Crystals of four elements: bulk modulus, shear modulus and mean nearest-neighbour distance

Below are bulk modulus, shear modulus and mean nearest-neighbour distance of 9 crystals of four elements. The values come from PET-OMat-S calculations run in UPET. Not all of these crystals are known to be makeable. Some are purely hypothetical, and these calculations cannot tell which can be made.

```
crystal             bulk modulus (GPa)  shear modulus (GPa)  mean nearest-neighbour distance (Å)
Co3Mo3Si2Ge2 (Pm)                  188                64.53                                2.334
Fe4Sb3AsS4 (P1)                    146                86.77                                2.301
Ba2InAsO6 (P4/mmm)                 111                67.82                                2.154
RbKCo2F6 (Fm-3m)                    68                33.22                                2.248
Al6Sb3AsP2 (Cm)                     58                32.21                                2.483
GaIn2Sb2P (Imm2)                    45                24.19                                2.600
NaLi2AgCl4 (R3m)                    30                11.27                                2.689
ZnIn2Te3Se (Cm)                     25                14.61                                2.635
BiSb3Te3Se3 (Cm)                    17                13.93                                2.910
```

As a rule, the bulk modulus is higher in crystals whose shear modulus is higher. The tendency does not hold for Fe4Sb3AsS4 and Co3Mo3Si2Ge2. Despite a higher shear modulus (86.77 GPa against 64.53 GPa), Fe4Sb3AsS4 has a lower bulk modulus, 146 GPa against 188 GPa. Of all entries, Fe4Sb3AsS4 shows the highest shear modulus (86.77 GPa) and NaLi2AgCl4 the lowest (11.27 GPa). For the 3 crystals that contain arsenic, the mean shear modulus comes to 62.27 GPa. The other crystals give 26.96 GPa.